**Minimum direct gaps across a set of crystals that contain oxygen**

We calculated the minimum direct gaps of 10 crystals that contain oxygen with evGW0@r2SCAN, running the calculations in VASP. The table gathers the results. The structures used here were relaxed beforehand with PBEsol, another method. Unlike the other values, the mean atomic mass is simply worked out from the formula of each crystal.

```
crystal	minimum direct gap (eV)	mean atomic mass (u)
SiO2 (P4_12_12)	9.2	20.03
GeO2 (P4_12_12)	6.8	34.88
Ca2MgO3 (Immm)	6.6	25.41
Ca3ZrTi2O9 (P-3m1)	4.7	30.08
NbAlO4 (P2_12_12)	4.5	30.65
SbO2 (C2/c)	4.4	51.25
Ba3ZrTi2O9 (P-3m1)	4.2	49.53
AsO2 (C2/c)	4.2	35.64
ScNbO4 (Cmmm)	3.9	33.64
BiO2 (C2/c)	2.6	80.33
```

In this table, minimum direct gap and mean atomic mass tend to pull against each other, with a larger minimum direct gap in most cases pairing with a lower mean atomic mass. Not every pair follows this rule. SbO2 has a larger minimum direct gap than ScNbO4 (4.4 eV against 3.9 eV), yet its mean atomic mass is higher: 51.25 u against 33.64 u. Scanning the minimum direct gap column, you will find the largest value for SiO2, at 9.2 eV, and the smallest for BiO2, at 2.6 eV. Going down a group for one element does not always move the minimum direct gap one way, as AsO2 4.2 eV, SbO2 4.4 eV, BiO2 2.6 eV shows.